For this exercise we took 7 crystals of space group R-3m and calculated their density of states near the Fermi level and volume per atom with optB88-vdW, using SIESTA. The results are in the table. The column with the mean atomic mass was taken from the formulas, not from the calculations.

```
crystal,DOS within 0.2 eV of the Fermi level (states/eV per atom),mean atomic mass (u),volume per atom (Å³)
CaSi2,0.21,32.1,22.65
TaS2,0.53,81.7,19.97
NbS2,0.64,52.3,20.08
IrRu,0.97,146.6,14.25
RhRu,1.10,102.0,14.05
NiRu,1.41,79.9,12.57
CoRu,1.48,80.0,12.44
```

The highest density of states near the Fermi level in the table belonged to CoRu, with 1.48 states/eV per atom, and the lowest to CaSi2, with 0.21 states/eV per atom. Next we compared the volume per atom with the density of states near the Fermi level. Crystals with a larger volume per atom mostly had a lower density of states near the Fermi level, though not in every case. The trend did not hold for every pair. NbS2 had the larger volume per atom (20.08 Å³ against 19.97 Å³), yet its density of states near the Fermi level (0.64 states/eV per atom) was higher than that of TaS2 (0.53 states/eV per atom).